We start with a table of 9 point defects in crystals that contain tellurium. Its columns show the distance to the site's neighbours and maximum gap near the Fermi level, each calculated with VASP at the PBEsol level.

```json
[
  {"crystal": "ZnCd3Te4", "crystal structure": "P-43m", "defect": "Ga-doped, cell of 32 atoms", "mean distance to neighbours (Å)": 2.76, "max. gap near the Fermi level (eV)": 0.515},
  {"crystal": "HfTeSe", "crystal structure": "–", "defect": "Bi-doped, sheet, cell of 36 atoms", "mean distance to neighbours (Å)": 3.04, "max. gap near the Fermi level (eV)": 0.261},
  {"crystal": "ZnCd4Te5", "crystal structure": "R3m", "defect": "As-doped, cell of 30 atoms", "mean distance to neighbours (Å)": 2.53, "max. gap near the Fermi level (eV)": 0.559},
  {"crystal": "Zn2TeS", "crystal structure": "R3m", "defect": "In-doped, cell of 28 atoms", "mean distance to neighbours (Å)": 2.76, "max. gap near the Fermi level (eV)": 0.751},
  {"crystal": "CaTe2", "crystal structure": "Pa-3", "defect": "P-doped, cell of 24 atoms", "mean distance to neighbours (Å)": 2.44, "max. gap near the Fermi level (eV)": 1.286},
  {"crystal": "WTe2", "crystal structure": "–", "defect": "P-doped, sheet, cell of 36 atoms", "mean distance to neighbours (Å)": 2.43, "max. gap near the Fermi level (eV)": 1.115},
  {"crystal": "InSbTeSe2", "crystal structure": "–", "defect": "14.3% Sn, sheet", "mean distance to neighbours (Å)": 2.95, "max. gap near the Fermi level (eV)": 0.418},
  {"crystal": "CdTe", "crystal structure": "Imm2", "defect": "As-doped, +1% biaxial strain in the (110) plane, cell of 32 atoms", "mean distance to neighbours (Å)": 2.59, "max. gap near the Fermi level (eV)": 0.462},
  {"crystal": "Mg2Zn4Te3S3", "crystal structure": "P3m1", "defect": "P-doped, cell of 36 atoms", "mean distance to neighbours (Å)": 2.40, "max. gap near the Fermi level (eV)": 0.727}
]
```

The distance to the site's neighbours ranges from 2.40 Å for P-doped Mg2Zn4Te3S3 up to 3.04 Å for Bi-doped HfTeSe. Broadly speaking, where the distance to the site's neighbours is larger, the maximum gap near the Fermi level is smaller. Compared with As-doped ZnCd4Te5, In-doped Zn2TeS has the larger distance to the site's neighbours (2.76 Å against 2.53 Å), yet its maximum gap near the Fermi level of 0.751 eV is larger than the 0.559 eV of As-doped ZnCd4Te5.